# Density of states near the Fermi level and Debye temperature for crystals with the rock-salt structure

Below are 7 crystals with the rock-salt structure with their density of states near the Fermi level and Debye temperature. Each value was computed in VASP at the LAK level.

```
crystal  DOS within 0.2 eV of the Fermi level (states/eV per atom)  elastic Debye temperature (K)
TaC                                                          0.302                            589
HfC                                                          0.108                            562
TaN                                                          0.406                            402
HfN                                                          0.301                            503
TiC                                                          0.120                            965
TiN                                                          0.419                            922
ZrN                                                          0.335                            663
```

In this set, the Debye temperature does not follow the density of states near the Fermi level. The Debye temperature is highest for TiC and lowest for TaN. The two values are 965 K and 402 K. Only one element is swapped, moving down its group. The Debye temperature goes down step by step: TiN 922 K, ZrN 663 K, HfN 503 K.